## Lattice parameter a and Young's modulus of crystals with the Heusler structure

This table gives calculated values of the lattice parameter a and Young's modulus for 10 crystals with the Heusler structure. All calculations were carried out with PBEsol in VASP 6.6.1.

<table>
<tr><th>crystal</th><th>a (Å)</th><th>Young's modulus (GPa)</th></tr>
<tr><td>BeAlNi2</td><td>5.49</td><td>156.47</td></tr>
<tr><td>ZnNi2Ge</td><td>5.73</td><td>113.15</td></tr>
<tr><td>AlNi2W</td><td>5.85</td><td>151.74</td></tr>
<tr><td>LiZn2Rh</td><td>5.94</td><td>108.25</td></tr>
<tr><td>V2ReW</td><td>6.05</td><td>326.73</td></tr>
<tr><td>Sc2NiPd</td><td>6.41</td><td>119.45</td></tr>
<tr><td>YScCu2</td><td>6.65</td><td>87.65</td></tr>
<tr><td>Li2MgTl</td><td>6.67</td><td>49.21</td></tr>
<tr><td>CsNa2Sb</td><td>7.99</td><td>25.07</td></tr>
<tr><td>CsK2P</td><td>8.05</td><td>22.59</td></tr>
</table>

The highest Young's modulus here is that of V2ReW, 326.73 GPa, and the lowest is found for CsK2P, 22.59 GPa. As the lattice parameter a becomes larger, the Young's modulus mostly becomes lower, with some exceptions. The trend does not hold everywhere. Compare V2ReW and ZnNi2Ge, with a lattice parameter a of 6.05 Å and 5.73 Å respectively. Although V2ReW has the larger lattice parameter a, its Young's modulus of 326.73 GPa is higher than the 113.15 GPa found for ZnNi2Ge.